For 7 films that contain manganese, work function, maximum atomic spin moment, mean nearest-neighbour distance and surface energy were computed at the LDA level with the unnamed code, as listed below.

```
crystal          crystal structure   film  work function (eV)  max. spin moment of an atom (μB)  mean nearest-neighbour distance (Å)  surface energy (J/m²)
MnZnS2(110)                 P4/mmm  7.3 Å               4.477                              3.81                                 2.42                  0.606
MnNiS2(10-10)                 R-3m  4.8 Å               5.401                              2.90                                 2.14                  0.022
MnMoO4(001)                   P2/c  9.5 Å               5.224                              2.80                                 1.85                  1.443
CaMn2AsP(11-20)               P3m1  3.7 Å               4.036                              2.61                                 2.35                  1.429
MnO2(100)                     Pnma  9.0 Å               6.780                              2.35                                 1.81                  1.336
NbMnGe(10-10)                P-62m  5.5 Å               4.414                              2.12                                 2.48                  2.865
MnRhP4(110)                   P2/m  9.7 Å               5.269                              0.40                                 2.21                  1.693
```

The maximum atomic spin moment is largest for MnZnS2(110) at 3.81 μB and smallest for MnRhP4(110) at 0.40 μB. A higher surface energy tends to go with a smaller maximum atomic spin moment in this set. MnMoO4(001) and MnO2(100) go against this: MnMoO4(001) has the higher surface energy (1.443 J/m² against 1.336 J/m²), yet its maximum atomic spin moment is larger, 2.80 μB against 2.35 μB.